Formation energy, minimum direct gap and volume per atom across crystals that contain phosphorus

We calculated the formation energy, minimum direct gap and volume per atom for 17 crystals that contain phosphorus, using MS2 in GPAW, and collected the results in the table that follows. The mean atomic mass is just the formula worked out, not something the calculations produce.

```
crystal      structure  mean atomic mass (u)  formation energy (eV/atom)  minimum direct gap (eV)  volume per atom (Å³)
In3As2P           P3m1                  87.5                     −0.2343                     0.29                  27.3
GaB2P3           I-4m2                  30.7                     −0.2761                     0.97                  14.3
InP        zinc blende                  72.9                     −0.2458                     1.03                  25.6
B4Sb2AsP         I-42m                  49.1                      0.0859                     1.05                  15.0
Al4Sb2AsP        I-42m                  57.2                     −0.4055                     1.09                  25.3
In3BP4           P-43m                  59.9                     −0.0918                     1.14                  21.3
Ga3As2P           P3m1                  65.0                     −0.3567                     1.21                  22.2
Al2InAsP2         P3m1                  50.9                     −0.5230                     1.60                  22.8
AlIn3P4          P-43m                  61.9                     −0.3679                     1.71                  24.2
B2PN               R3m                  16.7                     −0.3251                     1.97                   8.7
GaAlP2           I-42d                  39.7                     −0.5908                     1.98                  20.6
GaAlP2             R3m                  39.7                     −0.5907                     2.37                  20.6
AlSiP             P3m1                  28.7                     −0.4612                     2.43                  20.5
Al3As2P           P3m1                  43.6                     −0.6474                     2.84                  22.1
BP                R-3m                  20.9                     −0.4204                     2.90                  11.6
BP            wurtzite                  20.9                     −0.5193                     3.47                  11.6
BP         zinc blende                  20.9                     −0.5334                     4.22                  11.6
```

BP (zinc blende) comes out with the largest minimum direct gap in the table, 4.22 eV, while In3As2P has the smallest, 0.29 eV. Looking across the table, a larger minimum direct gap tends to come with a lower formation energy. An exception is BP (R-3m): its minimum direct gap is larger than that of GaAlP2 (I-42d) (2.90 eV against 1.98 eV), yet its formation energy is higher (−0.4204 eV/atom against −0.5908 eV/atom). Comparing In3BP4 with GaB2P3 gives another case that breaks the pattern, since In3BP4 has the larger minimum direct gap, 1.14 eV compared with 0.97 eV, and yet its formation energy of −0.0918 eV/atom is higher than the −0.2761 eV/atom of GaB2P3.